The values in the table were obtained from SevenNet-0 calculations in SevenNet and cover the Debye temperature and mean nearest-neighbour distance of 17 crystals of space group Pm.

| crystal | elastic Debye temperature (K) | mean nearest-neighbour distance (Å) |
|---|---|---|
| Bi4IBr3O4 | 127 | 2.505 |
| PtPb3Te2Se2 | 127 | 2.784 |
| CuAg2Sn | 152 | 2.809 |
| Zn3AlAg3Sn | 154 | 2.724 |
| Al5CoCuPt2Ir | 177 | 2.559 |
| Be7HgTe8 | 198 | 2.465 |
| Pt3IrSi3Ge | 198 | 2.446 |
| NiPtIr2Ge4 | 210 | 2.468 |
| CoPdPt2Si4 | 268 | 2.385 |
| Cd2SeSO8 | 289 | 1.700 |
| Ti2Al5CoCuIr | 295 | 2.533 |
| Ni6Pt2Si7Ge | 307 | 2.332 |
| Co2NiPtSi4 | 378 | 2.305 |
| Sc3InO6 | 455 | 2.077 |
| GdY3Ti4O12 | 468 | 2.090 |
| Mg2AlGaIn2O8 | 485 | 1.977 |
| GdY3Al4O12 | 625 | 1.994 |

The mean nearest-neighbour distance and the Debye temperature mostly ran in opposite directions: crystals with a larger mean nearest-neighbour distance generally showed a lower Debye temperature. Comparing Ti2Al5CoCuIr with Pt3IrSi3Ge went against the tendency: the mean nearest-neighbour distance of Ti2Al5CoCuIr was larger (2.533 Å against 2.446 Å), yet its Debye temperature was higher (295 K against 198 K). The tendency was also broken by GdY3Ti4O12 and Cd2SeSO8. At 2.090 Å, the mean nearest-neighbour distance of GdY3Ti4O12 was larger than the 1.700 Å of Cd2SeSO8, but the Debye temperature of GdY3Ti4O12, at 468 K, was higher than the 289 K found for Cd2SeSO8. These calculations did not show whether all of these crystals can be made, and some of them exist only on paper.